Formation energy, density and volume per atom for a set of crystals of two elements

Calculated with MACE-MPA-0 in MACE 0.3.16, the formation energy, density and volume per atom of 15 crystals of two elements are summarized in the following table. From the formula alone, the mean atomic mass is fixed, so it is not a computed result.

| crystal | formation energy (eV/atom) | density (g/cm³) | mean atomic mass (u) | volume per atom (Å³) |
|---|---|---|---|---|
| AlW3 (Fm-3m) | 0.116 | 15.31 | 145 | 15.69 |
| Mn3Ga4 (Immm) | -0.064 | 7.29 | 63 | 14.44 |
| Ag2Pb (P6/mmm) | 0.113 | 10.15 | 141 | 23.06 |
| Nb3Si (P4_2/n) | -0.468 | 7.45 | 77 | 17.10 |
| TiCu2 (P6/mmm) | -0.113 | 7.13 | 58 | 13.58 |
| LiPd (CsCl type) | -0.426 | 6.99 | 57 | 13.47 |
| Au2Pd (I4/mmm) | -0.061 | 16.01 | 167 | 17.30 |
| CoW7 (Cmmm) | 0.123 | 17.98 | 168 | 15.54 |
| HfO2 (fluorite) | -3.661 | 10.71 | 70 | 10.88 |
| CO2 (Ima2) | -1.002 | 2.54 | 15 | 9.59 |
| IrMo2 (fluorite) | 0.544 | 11.90 | 128 | 17.86 |
| AlCo (Imma) | -0.266 | 5.88 | 43 | 12.13 |
| Zr3Zn (P6_3/mmc) | -0.106 | 6.85 | 85 | 20.56 |
| SiC (NiAs type) | 0.619 | 3.67 | 20 | 9.06 |
| Ni3Pd (Fm-3m) | 0.124 | 9.61 | 71 | 12.20 |

There is a clear tendency for the mean atomic mass to be higher in crystals whose volume per atom is larger. One departure from this trend involves Zr3Zn and CoW7: although the volume per atom of Zr3Zn is larger (20.56 Å³ versus 15.54 Å³), its mean atomic mass, 85 u, is lower than that of CoW7, 168 u.